### Crystals that contain indium: minimum direct gaps

For 11 crystals that contain indium, the minimum direct gaps were calculated with HSE06@PBE, using GPAW 26.7.0. The results are given in the following table. These calculations were performed on structures relaxed in advance with PBE. The column for the mean atomic mass was determined by the formula of each compound, not by the calculations.

| crystal | structure | minimum direct gap (eV) | mean atomic mass (u) |
|---|---|---|---|
| AlGaIn2S6 | P-6m2 | 1.04 | 52 |
| Al5InSb6 | P31m | 1.33 | 82 |
| Cs2InSbBrCl5 | I4mm | 1.40 | 76 |
| AlIn2P3 | I-4m2 | 1.86 | 58 |
| AlIn2N3 | P-3m1 | 1.92 | 50 |
| In2Tl2IBr2Cl | P4mm | 2.11 | 120 |
| AlInS3 | R32 | 2.42 | 48 |
| YAl2InN4 | Cm | 2.85 | 39 |
| InAlN2 | I4_1/amd | 2.93 | 42 |
| AlInO3 | R-3c | 3.47 | 38 |
| Ca2TaInO6 | P4/mmm | 4.63 | 47 |

The minimum direct gap was largest for Ca2TaInO6, at 4.63 eV, and smallest for AlGaIn2S6, at 1.04 eV. On the whole, the mean atomic mass decreased as the minimum direct gap increased, so that crystals with a larger minimum direct gap mostly had a lower mean atomic mass. An exception to this tendency was In2Tl2IBr2Cl: its minimum direct gap was larger than that of AlGaIn2S6 (2.11 eV against 1.04 eV), yet its mean atomic mass was higher (120 u against 52 u).